Calculated formation energy, shear modulus, density and mean nearest-neighbour distance for crystals of space group P4/mmm

Below are calculated formation energy, shear modulus, density and mean nearest-neighbour distance for 7 crystals of space group P4/mmm. Method: PBE, program: unnamed code.

| crystal | formation energy (eV/atom) | shear modulus (GPa) | density (g/cm³) | mean nearest-neighbour distance (Å) |
|---|---|---|---|---|
| CdHgS2 | -0.244 | 24.10 | 7.396 | 2.76 |
| Ni2AuSn | -0.090 | 40.81 | 12.019 | 2.71 |
| KLaZr2O6 | -3.178 | 82.80 | 5.284 | 2.24 |
| K2TaBiO6 | -1.832 | 90.83 | 6.622 | 2.20 |
| Al2CoRh | -0.827 | 107.04 | 7.108 | 2.52 |
| Nb2SiC | -0.009 | 110.32 | 6.608 | 2.42 |
| K2TaSbO6 | -2.056 | 117.05 | 6.091 | 2.17 |

On the whole, shear modulus goes down as mean nearest-neighbour distance goes up: where the mean nearest-neighbour distance is larger, the shear modulus tends to be lower. This does not hold for Al2CoRh and KLaZr2O6, though: the mean nearest-neighbour distance of Al2CoRh is larger (2.52 Å compared with 2.24 Å), yet its shear modulus is higher than that of KLaZr2O6 (107.04 GPa compared with 82.80 GPa). K2TaSbO6 has the highest shear modulus in the table at 117.05 GPa, and CdHgS2 the lowest at 24.10 GPa.

Keep in mind that some of these crystals exist only on paper. Calculations of this kind don't show which ones can be made.